**Crystals of two elements: calculated volume per atom and bulk modulus**

This table gathers calculated values of volume per atom and bulk modulus for 10 crystals of two elements. The calculations used PET-OMat-S and were run in UPET 0.3.1.

```
crystal,structure,volume per atom (Å³),bulk modulus (GPa)
CaPt2,cubic Laves,19.071,126
LiMg2,P6_3/mmc,21.569,27
SiGe3,P-4m2,22.870,64
Co2Sb,P4/nmm,14.649,98
NaSi5,P-42_1m,18.339,69
V3Cu2,I4/mmm,12.894,165
TaN,wurtzite,13.176,237
CoCu,P4/mmm,11.406,171
LaAs,rock salt,29.726,63
SnO2,R32,26.621,25
```

- As a general tendency, the volume per atom is smaller in crystals whose bulk modulus is higher.
- Compare CaPt2 and Co2Sb: the bulk modulus is higher for CaPt2 (126 GPa against 98 GPa), while the volume per atom of CaPt2 is larger (19.071 Å³ against 14.649 Å³).
- TaN shows the highest bulk modulus in the table, at 237 GPa, while SnO2 shows the lowest, at 25 GPa.